Crystals that contain aluminium and their volume per atom and band gap

The table below lists the volume per atom and band gap of 14 crystals that contain aluminium. All values were calculated with PBE+D3(BJ) in VASP 6.6.1.

<table>
<tr><th>crystal</th><th>structure</th><th>volume per atom (Å³)</th><th>band gap (eV)</th></tr>
<tr><td>LiAlBr2Cl2</td><td>Cm</td><td>22.606</td><td>3.300</td></tr>
<tr><td>AlBN2</td><td>P-3m1</td><td>12.237</td><td>2.104</td></tr>
<tr><td>Al2Ga3InN6</td><td>P31m</td><td>11.726</td><td>2.085</td></tr>
<tr><td>Al2BAsN4</td><td>Cm</td><td>9.435</td><td>0.762</td></tr>
<tr><td>Al2SbAs</td><td>P-4m2</td><td>25.846</td><td>0.707</td></tr>
<tr><td>Al2Ga2InAs5</td><td>I-4m2</td><td>23.921</td><td>0.634</td></tr>
<tr><td>Al2B4SbN5</td><td>Amm2</td><td>13.203</td><td>0.625</td></tr>
<tr><td>AlCuF4</td><td>Cmmm</td><td>12.132</td><td>0.586</td></tr>
<tr><td>Al3GaB4As4N4</td><td>P-6m2</td><td>15.137</td><td>0.000</td></tr>
<tr><td>AlPN2</td><td>P-6m2</td><td>12.166</td><td>0.000</td></tr>
<tr><td>NbAlAs2I2</td><td>P2/m</td><td>25.127</td><td>0.000</td></tr>
<tr><td>Al2CuSiO6</td><td>P-3m1</td><td>10.218</td><td>0.000</td></tr>
<tr><td>AlBSb2</td><td>P-3m1</td><td>21.881</td><td>0.000</td></tr>
<tr><td>AlPd3Bi2Cl2</td><td>I-4m2</td><td>21.782</td><td>0.000</td></tr>
</table>

Within this set of crystals, the band gap and the volume per atom showed no clear connection. The band gap was almost equal for Al2Ga2InAs5 (0.634 eV) and Al2B4SbN5 (0.625 eV), whereas the volume per atom was 23.921 Å³ for the former and 13.203 Å³ for the latter.

Calculations of this kind did not establish whether all of these crystals could be made, and some of them existed only on paper.